Calculated densities of states near the Fermi level for a set of crystals of space group I-4m2

For 6 crystals of space group I-4m2, the densities of states near the Fermi level given here were obtained from calculations with r2SCAN+rVV10, performed in VASP 6.6.1. Prior to these calculations, the structures were relaxed with PBE. The mean atomic mass requires no calculation of the crystal, since it is fixed by the chemical formula.

\begin{tabular}{lrr}
\hline
crystal & DOS within 0.2 eV of the Fermi level (states/eV per atom) & mean atomic mass (u) \\
\hline
MgCuPCl & 0.41 & 39 \\
CoSbO4 & 0.20 & 41 \\
W4BO & 0.41 & 127 \\
W4BS & 0.59 & 130 \\
W4BSe & 0.75 & 138 \\
W4BTe & 0.97 & 146 \\
\hline
\end{tabular}

Crystals with a higher density of states near the Fermi level generally have a higher mean atomic mass as well, although the relation is not strict. MgCuPCl and CoSbO4 do not follow the tendency. The density of states near the Fermi level is 0.41 states/eV per atom for MgCuPCl and 0.20 states/eV per atom for CoSbO4, so higher for MgCuPCl, while the mean atomic mass of MgCuPCl (39 u) is lower than that of CoSbO4 (41 u). The density of states near the Fermi level ranges from 0.20 states/eV per atom for CoSbO4 to 0.97 states/eV per atom for W4BTe.